The table below lists the effective electron mass and minimum direct gap of 10 single layers. I calculated all values with PBEsol in GPAW. The geometries were fixed in advance by a relaxation with PBE, and these calculations used them as they were.

| crystal | electron mass (mₑ) | minimum direct gap (eV) |
|---|---|---|
| CuAuBr2O4 | 1.522 | 0.8 |
| InGe2SbS5 | 0.219 | 0.8 |
| TiSn2S6 | 0.784 | 0.9 |
| CuAuCl2O4 | 1.578 | 0.9 |
| Hf2PtSeS5 | 1.351 | 1.1 |
| CuAuO4F2 | 3.603 | 1.1 |
| ZrTiPtS6 | 1.396 | 1.2 |
| InTe | 0.337 | 1.5 |
| InSe | 0.349 | 1.8 |
| InS | 0.388 | 2.0 |

The effective electron mass ranges from 0.219 mₑ for InGe2SbS5 to 3.603 mₑ for CuAuO4F2. Knowing the minimum direct gap of a crystal in this table tells me little about its effective electron mass. If I take the 3 crystals that contain oxygen, their effective electron masses average 2.234 mₑ. For the rest of the table the average is 0.689 mₑ.